### Electron affinity and ionisation energy of sheets that contain sulfur

Values of electron affinity and ionisation energy were computed with LAK in VASP for 7 sheets that contain sulfur. They are listed below. The crystal structures had been relaxed with r2SCAN before these calculations.

```
crystal       electron affinity (eV)  ionisation energy (eV)
CrAsS4                           5.4                   6.437
CrPS4                            4.6                   6.298
In4Te2SeS                        4.0                   5.896
Mo2TeS3                          4.0                   5.577
Cr2AsPS8                         5.2                   6.377
Mo2TeSe2S                        3.9                   5.380
ZrPtSn2Se4S4                     5.3                   6.340
```

The largest electron affinity in the table is that of CrAsS4, 5.4 eV, and the smallest is that of Mo2TeSe2S, 3.9 eV. There is a tendency for the ionisation energy to be higher in crystals whose electron affinity is larger.

This does not hold for ZrPtSn2Se4S4 and Cr2AsPS8: ZrPtSn2Se4S4 has the larger electron affinity of the two, 5.3 eV compared with 5.2 eV, while its ionisation energy of 6.340 eV is lower than the 6.377 eV of Cr2AsPS8. Averaged over the 3 crystals that contain tellurium, the electron affinity is 4.0 eV, compared with 5.1 eV for the remaining crystals.